Young's modulus and electronic permittivity across crystals of space group Pm

The Young's modulus and electronic permittivity in this table come from PBEsol calculations in VASP and cover 10 crystals of space group Pm.

| crystal | Young's modulus (GPa) | electronic relative permittivity |
|---|---|---|
| ZnBe2CdO4 | 163.0 | 4.41 |
| TaNbV2O10 | 129.4 | 5.81 |
| Li6AsPO8 | 99.6 | 2.71 |
| Si7SnC8 | 389.3 | 7.56 |
| YScAlGaN4 | 111.2 | 6.35 |
| Mg3Zn3W2N8 | 153.9 | 5.89 |
| Al4SeS3 | 38.9 | 6.32 |
| CaHfTiPbO6 | 124.8 | 5.54 |
| HfSiGeSnO8 | 302.7 | 4.40 |
| Al3InN4 | 245.3 | 5.26 |

I see no clear relation between electronic permittivity and Young's modulus in this table. The highest Young's modulus in the table belongs to Si7SnC8 (389.3 GPa), the lowest to Al4SeS3 (38.9 GPa).